Calculations with PBEsol in FLEUR MaX-R8.1 gave density of states at the Fermi level and net spin moment per atom for 9 crystals of space group R-3m. The results are listed below. The column for mean atomic mass is not a result of the calculations. It is taken from the formula.

| crystal | DOS at the Fermi level (states/eV per atom) | mean atomic mass (u) | net moment per atom (μB) |
|---|---|---|---|
| MgCrO2 | 0.41 | 27.07 | 0.549 |
| TaCrC2 | 0.52 | 64.24 | 0.383 |
| ErTaC2 | 4.87 | 93.06 | 0.690 |
| MgCoO2 | 0.68 | 28.81 | 0.750 |
| MgFeO2 | 0.44 | 28.04 | 1.000 |
| ErVC2 | 4.56 | 60.56 | 0.678 |
| ErZrC2 | 4.98 | 70.63 | 0.723 |
| ErNbC2 | 4.88 | 71.05 | 0.687 |
| LiVSe2 | 1.46 | 53.96 | 0.500 |

A higher mean atomic mass mostly goes with a higher density of states at the Fermi level. TaCrC2 and LiVSe2 break the trend. The mean atomic mass is higher for TaCrC2 (64.24 u) than for LiVSe2 (53.96 u). The density of states at the Fermi level is lower for TaCrC2 (0.52 states/eV per atom) than for LiVSe2 (1.46 states/eV per atom).